Using UPET 0.3.1 at the PET-MAD-S 1.6 level, I obtained the Debye temperature and elastic constant C44 for 10 crystals of space group P-4m2, as tabulated below.

```
crystal,elastic Debye temperature (K),C44 (GPa)
ScAlP2,316,12.03
SiGeC6,1232,292.01
TiAlN2,749,120.25
Hg6Te5S,134,19.83
B2PN,1222,221.28
CuInS2,270,33.46
ZrTiPd2Sn2,319,60.61
YAlN2,435,55.97
NaCuSnN2,298,14.14
In2SbN,202,25.09
```

In terms of elastic constant C44, SiGeC6 (292.01 GPa) and ScAlP2 (12.03 GPa) mark the two ends of the set. I observe a tendency for the Debye temperature to increase along with the elastic constant C44, with some exceptions. An exception: In2SbN has a higher elastic constant C44 than ScAlP2 (25.09 GPa against 12.03 GPa), yet its Debye temperature of 202 K is lower than the 316 K of ScAlP2.